## Table of mean nearest-neighbour distance and density for crystals that contain oxygen

For 12 crystals that contain oxygen we computed the mean nearest-neighbour distance and density with PET-MAD-S 1.6 in UPET 0.3.1, and the results are collected in the table. Unlike the other columns, the mean atomic mass needs no calculation. It follows from the formula.

```
crystal	mean nearest-neighbour distance (Å)	mean atomic mass (u)	density (g/cm³)
LiV2HO6 (R3)	1.6635	20.6	3.62
Na2CrO4 (Cmcm)	1.8314	23.1	2.85
NiCu2O4 (I4_1/a)	1.8374	35.7	6.20
KAlMo2O8 (P-3m1)	1.8568	32.2	3.40
TiNbO4 (Cm)	1.8979	34.1	4.50
Li6WO6 (R-3)	1.9062	24.7	4.23
K3Cr2AgO8 (P-3m1)	1.9142	32.7	3.43
Na4WMoO8 (F-43m)	1.9474	35.7	4.46
NbO2 (I4_1/amd)	2.0185	41.6	5.80
LaTiO3 (Pnma)	2.0989	47.0	6.35
LaTaN2O (Fmmm)	2.1440	72.8	9.23
SrZrO3 (Pnma)	2.1829	45.4	5.44
```

Most crystals with a higher mean atomic mass also show a larger mean nearest-neighbour distance, but this holds as a tendency rather than a rule. Compare NiCu2O4 with Li6WO6. Although NiCu2O4 has a higher mean atomic mass (35.7 u versus 24.7 u), its mean nearest-neighbour distance is smaller (1.8374 Å versus 1.9062 Å). Sorted from the largest mean nearest-neighbour distance to the smallest mean nearest-neighbour distance, the list starts with SrZrO3 at 2.1829 Å and ends with LiV2HO6 at 1.6635 Å.